For each of 9 crystals with the wurtzite structure, the table gives the elastic constant C13, Poisson's ratio and lattice parameter c as calculated with PET-OMat-S+D3(BJ) in UPET.

| crystal | C13 (GPa) | Poisson's ratio | c (Å) |
|---|---|---|---|
| BN | 32 | 0.1181 | 4.20 |
| GaN | 74 | 0.2284 | 5.21 |
| AlN | 92 | 0.2393 | 4.97 |
| InAs | 28 | 0.2979 | 7.09 |
| InN | 84 | 0.3079 | 5.75 |
| MgO | 97 | 0.3357 | 5.04 |
| ZnO | 100 | 0.3553 | 5.27 |
| HgTe | 27 | 0.3567 | 7.59 |
| CdTe | 28 | 0.3633 | 7.55 |

The lattice parameter c and the Poisson's ratio tend to move together in this set: crystals with a larger lattice parameter c usually have a higher Poisson's ratio. An exception to this is InAs. Its lattice parameter c (7.09 Å) is larger than that of MgO (5.04 Å), yet its Poisson's ratio (0.2979) is lower than the 0.3357 of MgO. Although GaN and ZnO match closely in lattice parameter c (5.21 Å against 5.27 Å), their Poisson's ratio is clearly different (0.2284 against 0.3553). The mean Poisson's ratio is 0.2234 for the 4 crystals that contain nitrogen and 0.3418 for all other crystals in the table. Along BN 0.1181, AlN 0.2393, GaN 0.2284, InN 0.3079, where one element moves down its group, the Poisson's ratio follows no steady trend.